## Table of electron affinity and band gap for films that contain oxygen

This section records the electron affinity and band gap calculated for 19 films that contain oxygen. All values came from PBE+D3 calculations carried out in GPAW 26.7.0. These calculations were based on structures that had earlier been relaxed with PBEsol.

| crystal | crystal structure | film | electron affinity (eV) | band gap (eV) |
|---|---|---|---|---|
| BeO(001) | P4_2/mnm | 6.7 Å | 1.597 | 5.281 |
| SiO2(001) | P4_12_12 | 8.8 Å | 3.791 | 3.999 |
| AlHO2(010) | Pnma | 7.1 Å | 2.540 | 3.958 |
| Lu2O3(0001) | P-3m1 | 16.9 Å | 2.499 | 3.851 |
| Cd2H2BrClO2(11-20) | P3m1 | 9.2 Å | 4.031 | 2.698 |
| GeTe2O6(010) | P2_1/c | 6.9 Å | 3.740 | 2.697 |
| BiAsO4(001) | I4_1/a | 5.8 Å | 4.221 | 2.608 |
| TeO2(001) | P4_32_12 | 9.3 Å | 2.816 | 2.444 |
| Ga2O3(100) | C2/m | 17.9 Å | 4.735 | 2.284 |
| Li2AlGaO4(010) | C2/m | 4.3 Å | 3.236 | 2.016 |
| CeO2(111) | fluorite | 6.2 Å | 4.305 | 1.895 |
| Mg2ZnCdO4(11-20) | P3m1 | 6.6 Å | 4.005 | 1.765 |
| GaInO3(0001) | R-3 | 18.8 Å | 4.600 | 1.701 |
| Bi2SeO2(101) | I4/mmm | 11.1 Å | 3.177 | 1.389 |
| CdO(110) | zinc blende | 5.4 Å | 4.734 | 0.787 |
| SnSiO4(100) | Pmn2_1 | 8.9 Å | 5.793 | 0.583 |
| Sn3PbO8(100) | Cmmm | 10.2 Å | 6.628 | 0.459 |
| AgIO4(100) | I-42m | 7.8 Å | 5.963 | 0.451 |
| Al3Cu2AgO6(100) | C2/m | 6.5 Å | 5.194 | 0.220 |

The band gap and the electron affinity generally moved in opposite directions: a larger band gap mostly went with a smaller electron affinity. This tendency did not hold for BiAsO4(001) and Bi2SeO2(101). Although BiAsO4(001) had the larger band gap (2.608 eV against 1.389 eV), its electron affinity of 4.221 eV was larger than the 3.177 eV of Bi2SeO2(101). The electron affinity ranged from 1.597 eV for BeO(001) to 6.628 eV for Sn3PbO8(100).